The 13 crystals that contain magnesium below are listed with their formation energy and band gap, computed by r2SCAN-L in VASP.

| crystal | structure | formation energy (eV/atom) | band gap (eV) |
|---|---|---|---|
| Y3Mg2Al | P-3m1 | -0.253 | 0.000 |
| MgS | NiAs type | -1.592 | 3.906 |
| MgGeP2 | I-42d | -0.385 | 1.691 |
| MgGeAs2 | I-42d | -0.336 | 1.004 |
| MgScAu2 | Heusler | -0.704 | 0.000 |
| MgScAg2 | Heusler | -0.223 | 0.000 |
| MgGeAsP | I2_12_12_1 | -0.356 | 1.488 |
| MgHgS2 | I-42d | -0.874 | 1.502 |
| SrMg3 | Fm-3m | -0.008 | 0.000 |
| Ca2MgTe3 | Cc | -1.368 | 3.090 |
| LaMg3 | Fm-3m | -0.151 | 0.000 |
| MgCu3O4 | Pm-3m | -1.188 | 0.000 |
| MgScCu2 | Heusler | -0.208 | 0.000 |

Crystals with a larger band gap tend to have a lower formation energy. Counter to this, MgGeAs2 combines a larger band gap than MgCu3O4 (1.004 eV against 0.000 eV) with a higher formation energy (-0.336 eV/atom against -1.188 eV/atom). Another exception concerns MgGeAsP and MgScAu2. Although MgGeAsP has a larger band gap than MgScAu2 (1.488 eV against 0.000 eV), its formation energy is higher: -0.356 eV/atom against -0.704 eV/atom. Of the crystals listed, SrMg3 has the highest formation energy (-0.008 eV/atom) and MgS the lowest (-1.592 eV/atom).